### The maximum zone-centre phonon frequency without LO shift, mean nearest-neighbour distance and minimum optical phonon frequency of crystals that contain germanium

This table collects calculated maximum zone-centre phonon frequency without LO shift, mean nearest-neighbour distance and minimum optical phonon frequency for 13 crystals that contain germanium. The calculations were carried out in VASP with PBE.

| crystal | structure | max. phonon at Γ, no LO shift (cm⁻¹) | mean nearest-neighbour distance (Å) | min. optical phonon at Γ (cm⁻¹) |
|---|---|---|---|---|
| TaWGe2 | P4/mmm | 257 | 2.60 | −91.17 |
| Sc2GeTe4 | I-4m2 | 211 | 2.92 | −29.25 |
| Ca3GeAs | Pm-3m | 304 | 2.98 | −26.12 |
| PdIrGe | P4/nmm | 271 | 2.45 | 33.77 |
| SiGe4Sn | P3m1 | 366 | 2.49 | 47.97 |
| Zr2GeO6 | C2 | 914 | 1.85 | 67.85 |
| SiGe | Ama2 | 457 | 2.40 | 68.07 |
| Si9Ge | R3m | 496 | 2.37 | 69.56 |
| PdMoGe | P4/nmm | 212 | 2.61 | 75.50 |
| TiVGe2 | Pmm2 | 332 | 2.66 | 83.59 |
| Si3Ge3N8 | P-6 | 959 | 1.78 | 136.58 |
| SiGeSn2O8 | Cmm2 | 783 | 1.89 | 137.63 |
| CaMgGe | half-Heusler | 218 | 2.94 | 200.98 |

Looking at the mean nearest-neighbour distance, the two ends of the range are Ca3GeAs at 2.98 Å and Si3Ge3N8 at 1.78 Å. Crystals whose mean nearest-neighbour distance is larger mostly turn out to have a lower maximum zone-centre phonon frequency without LO shift. One exception concerns Ca3GeAs and PdMoGe. The mean nearest-neighbour distance is larger for Ca3GeAs (2.98 Å) than for PdMoGe (2.61 Å), while the maximum zone-centre phonon frequency without LO shift of Ca3GeAs, at 304 cm⁻¹, is higher than that of PdMoGe, at 212 cm⁻¹. Likewise, TiVGe2 has a larger mean nearest-neighbour distance than TaWGe2 (2.66 Å and 2.60 Å respectively), but the maximum zone-centre phonon frequency without LO shift of TiVGe2 is higher, with 332 cm⁻¹ against 257 cm⁻¹. Where the table gives a negative phonon frequency, this is to be understood as an imaginary one, and it implies that the crystal is not stable in the structure shown.